**Films that contain oxygen: minimum direct gap, electron affinity and ionisation energy**

I ran LDA+U calculations in SIESTA 5.4.2 on 14 films that contain oxygen, and the table below collects their minimum direct gap, electron affinity and ionisation energy. Structures had been relaxed with PBEsol prior to these runs.

| crystal | crystal structure | film | minimum direct gap (eV) | electron affinity (eV) | ionisation energy (eV) |
|---|---|---|---|---|---|
| Ti2O3(100) | Pnma | 3.9 Å | 0.5 | 4.1 | 4.6 |
| Cu2O(111) | Pn-3m | 9.8 Å | 0.8 | 4.6 | 5.4 |
| TiSiO4(100) | Cmmm | 9.4 Å | 1.0 | 6.9 | 7.9 |
| TiGeO4(100) | Pmn2_1 | 4.4 Å | 1.3 | 5.3 | 6.6 |
| TaVO5(010) | P2_1/m | 7.4 Å | 1.8 | 5.0 | 6.7 |
| MgV2O6(110) | C2/m | 13.0 Å | 2.4 | 5.2 | 7.5 |
| MgTi2O5(001) | Cmcm | 10.0 Å | 3.0 | 3.6 | 6.2 |
| ZrTiO4(100) | I-4m2 | 5.8 Å | 3.0 | 4.0 | 6.7 |
| YVO4(110) | I4_1/amd | 5.0 Å | 3.2 | 4.4 | 7.6 |
| Sr2HfTiO6(100) | I4/m | 11.2 Å | 3.3 | 3.0 | 6.3 |
| MgTiO3(11-20) | R-3 | 5.1 Å | 3.5 | 3.5 | 6.9 |
| TiO2(10-11) | P3_121 | 7.8 Å | 3.9 | 4.3 | 8.1 |
| Sr2ZrTiO6(100) | I4/m | 5.6 Å | 4.0 | 1.4 | 5.3 |
| HfTiO4(110) | Pmc2_1 | 3.6 Å | 4.1 | 3.5 | 7.5 |

I find the largest minimum direct gap for HfTiO4(110) (4.1 eV) and the smallest for Ti2O3(100) (0.5 eV). I see a tendency for a larger electron affinity to go with a smaller minimum direct gap. It is not without exceptions. I note an exception in MgV2O6(110) and Ti2O3(100). The electron affinity is 5.2 eV for MgV2O6(110) and 4.1 eV for Ti2O3(100), and the minimum direct gap is 2.4 eV and 0.5 eV, so the minimum direct gap of MgV2O6(110) is larger. The tendency also fails for TiO2(10-11) and MgTi2O5(001). I get 4.3 eV and 3.6 eV for the electron affinity, so TiO2(10-11) has the larger electron affinity, but I get 3.9 eV and 3.0 eV for the minimum direct gap, so its minimum direct gap is larger.